This data set contains 8 crystals that contain rhodium. For each, GPAW with LDA provides the calculated density, Fermi velocity, volume per atom and net spin moment per atom.

| crystal | structure | density (g/cm³) | mean Fermi velocity (×10⁵ m/s) | volume per atom (Å³) | net moment per atom (μB) |
|---|---|---|---|---|---|
| MnCoRhGe | F-43m | 9.842 | 4.41 | 12.2 | 1.2 |
| MnRh | CsCl type | 10.114 | 4.46 | 13.0 | 2.0 |
| FeRh | CsCl type | 10.422 | 2.93 | 12.6 | 2.0 |
| Co2NiRh | Pmm2 | 10.499 | 2.69 | 11.1 | 1.1 |
| FeRh | Cmmm | 10.556 | 3.51 | 12.5 | 1.5 |
| CoRh | Cmmm | 10.991 | 2.81 | 12.2 | 1.1 |
| CrRh3 | Cu3Au type | 11.698 | 4.95 | 12.8 | 0.3 |
| NiRh2 | P-3m1 | 11.859 | 3.42 | 12.3 | 0.1 |

Nearly equal densities (10.422 g/cm³ for FeRh (CsCl type), 10.499 g/cm³ for Co2NiRh) go with clearly different net spin moments per atom (2.0 μB and 1.1 μB). As a rule, though not without exceptions, the net spin moment per atom is smaller where the density is higher. The tendency does not hold for FeRh (CsCl type) and MnCoRhGe. Although FeRh (CsCl type) has a higher density (10.422 g/cm³, against 9.842 g/cm³ for MnCoRhGe), its net spin moment per atom of 2.0 μB is larger than the 1.2 μB of MnCoRhGe.